## Exercise: Young's modulus, volume per atom and elastic constant C44 for crystals of space group P6_3mc

We look at 9 crystals of space group P6_3mc. The table gives their Young's modulus, volume per atom and elastic constant C44. The values were calculated in GPAW with PBEsol. Note the mean atomic mass column. It is taken from the formula, not from the calculations.

| crystal | Young's modulus (GPa) | volume per atom (Å³) | mean atomic mass (u) | C44 (GPa) |
|---|---|---|---|---|
| NbSiC2 | 216 | 12.2 | 36 | 40.99 |
| CaAlAsO | 106 | 18.4 | 39 | 40.92 |
| LiMgSb | 43 | 23.6 | 51 | 15.22 |
| CaAlBiO | 74 | 22.2 | 73 | 26.53 |
| SiSn | 96 | 26.9 | 73 | 32.25 |
| KSnAs | 44 | 30.8 | 78 | 16.34 |
| RbSnAs | 42 | 32.7 | 93 | 16.74 |
| LiTlGe | 52 | 21.6 | 95 | 18.55 |
| CsSnAs | 40 | 34.8 | 109 | 18.00 |

Of all the crystals, NbSiC2 has the highest Young's modulus. It is 216 GPa. At the other end stands CsSnAs, with 40 GPa. Crystals with a higher Young's modulus mostly have a smaller volume per atom. The trend has exceptions. One is SiSn. Its Young's modulus is 96 GPa, above the 52 GPa of LiTlGe. But its volume per atom, 26.9 Å³, is larger than the 21.6 Å³ of LiTlGe.